## Calculated effective hole mass and minimum direct gap for crystals that contain arsenic

For 9 crystals that contain arsenic, effective hole mass and minimum direct gap were calculated with GLLB-SC using GPAW 26.7.0 and are tabulated below. The structures used here were relaxed with HSE06 in advance. The mean atomic mass column comes from the formula alone.

| crystal | structure | hole mass (mₑ) | minimum direct gap (eV) | mean atomic mass (u) |
|---|---|---|---|---|
| ZnSnAsP | I2_12_12_1 | 0.12 | 0.87 | 72.50 |
| Be2GeSnAs4 | I-4 | 0.19 | 1.43 | 63.63 |
| Mg2SiSnAs4 | I-4 | 0.37 | 2.18 | 61.89 |
| MgGeAs2 | I-42d | 0.22 | 1.60 | 61.69 |
| B2SbAs | Cm | 0.29 | 0.92 | 54.58 |
| SrCa2AsN | P4/mmm | 0.35 | 1.75 | 51.34 |
| GaBAsP | R3m | 0.23 | 1.59 | 46.61 |
| KMg4As2P | P4/mmm | 0.72 | 2.75 | 39.64 |
| B8SbAsP6 | Amm2 | 0.28 | 1.63 | 29.31 |

Of all entries, KMg4As2P has the largest effective hole mass and ZnSnAsP the smallest effective hole mass, at 0.72 mₑ and 0.12 mₑ. In most cases a crystal with a larger minimum direct gap also has a larger effective hole mass. MgGeAs2 is an exception: its minimum direct gap is larger than that of B2SbAs (1.60 eV against 0.92 eV), yet its effective hole mass is smaller (0.22 mₑ against 0.29 mₑ). The 3 crystals that contain magnesium have a mean effective hole mass of 0.44 mₑ, the others one of 0.24 mₑ.